Maximum gap near the Fermi level and maximum atomic spin moment of nitrogen vacancies in crystals that contain nitrogen

For 7 nitrogen vacancies in crystals that contain nitrogen, the maximum gap near the Fermi level and maximum atomic spin moment were obtained from LAK calculations carried out with VASP, and the results are collected in the following table. The crystal structures used in these calculations had previously been relaxed with PBEsol.

| crystal | crystal structure | defect | max. gap near the Fermi level (eV) | max. spin moment of an atom (μB) |
|---|---|---|---|---|
| Si3Ge3N8 | R3 | N vacancy (next to 2 Ge and 1 Si), cell of 27 atoms | 0.986 | 0.2 |
| Ge2SiN4 | I-42d | N vacancy, cell of 27 atoms | 0.997 | 0.2 |
| Si2GeN4 | Cc | N vacancy (site 2 of 4), cell of 27 atoms | 1.082 | 0.2 |
| Si5GeN8 | Pm | N vacancy (site 1 of 8), cell of 27 atoms | 1.494 | 0.2 |
| GaAlN2 | P-4m2 | N vacancy, cell of 31 atoms | 2.512 | 0.2 |
| Si3N4 | P6_3/m | N vacancy (site 1 of 2), cell of 27 atoms | 2.572 | 0.1 |
| Al3GaB2N6 | Cm | N vacancy (site 6 of 6), cell of 35 atoms | 2.652 | 0.3 |

The extremes of the maximum gap near the Fermi level in this set are the N vacancy in Al3GaB2N6, at 2.652 eV, and the N vacancy in Si3Ge3N8, at 0.986 eV, the former being the largest and the latter the smallest. Knowing the maximum gap near the Fermi level of a crystal in the table gives little indication of its maximum atomic spin moment. Averaged over the 4 crystals that contain germanium, the maximum gap near the Fermi level is 1.140 eV. For the remaining crystals the average is 2.579 eV.